Table of formation energy, mean nearest-neighbour distance and minimum direct gap for crystals of space group R-3m

SIESTA 5.4.2 was used with LDA to calculate the formation energy, mean nearest-neighbour distance and minimum direct gap of the 12 crystals of space group R-3m tabulated below.

```
crystal   formation energy (eV/atom)  mean nearest-neighbour distance (Å)  minimum direct gap (eV)
CdCN2                         −0.114                                1.520                     2.57
CaCN2                         −1.185                                1.539                     4.12
Sr3P2O8                       −3.338                                1.753                     5.84
Ba3P2O8                       −3.314                                1.799                     5.39
GaAgO2                        −1.543                                2.004                     1.94
SrCdF4                        −3.368                                2.329                     4.54
AlTe                          −0.336                                2.602                     1.44
NaScS2                        −2.012                                2.614                     2.31
MgPb3S4                       −0.905                                2.826                     0.53
Bi2TeSe2                      −0.308                                2.947                     0.45
LiSbTe2                       −0.462                                2.977                     0.69
Ba2PCl                        −1.901                                3.165                     1.08
```

Sorting the table by mean nearest-neighbour distance shows that the minimum direct gap is mostly smaller where the mean nearest-neighbour distance is larger, though not in every case. One counter-example is Ba3P2O8, whose mean nearest-neighbour distance of 1.799 Å is larger than the 1.520 Å of CdCN2. Even so, its minimum direct gap is larger, at 5.39 eV compared with 2.57 eV. Of the crystals listed, CdCN2 has the smallest mean nearest-neighbour distance (1.520 Å) and Ba2PCl the largest (3.165 Å).